The following table holds calculated values. It gives the minimum direct gaps for 9 crystals of space group P-4m2. The calculations used HSE06 in VASP 6.6.1. All structures had already been relaxed with PBE. This is a different method from the one used for the values. The mean atomic mass is fixed by the composition. It was not calculated.

```
crystal  minimum direct gap (eV)  mean atomic mass (u)
SiPbC2                      1.84                    65
LaTaO4                      4.09                    64
ZrHfO4                      5.97                    56
AlInP2                      2.44                    51
Si3Sn                       1.08                    51
AlBAs2                      1.44                    47
TaAlO4                      4.46                    45
Be2TeS                      2.42                    44
YNbO4                       3.43                    41
```

The largest minimum direct gap belongs to ZrHfO4. The smallest minimum direct gap belongs to Si3Sn. Knowing the mean atomic mass of a crystal here says little about its minimum direct gap. The mean minimum direct gap is 4.49 eV for the 4 crystals that contain oxygen. It is 1.84 eV for all other crystals.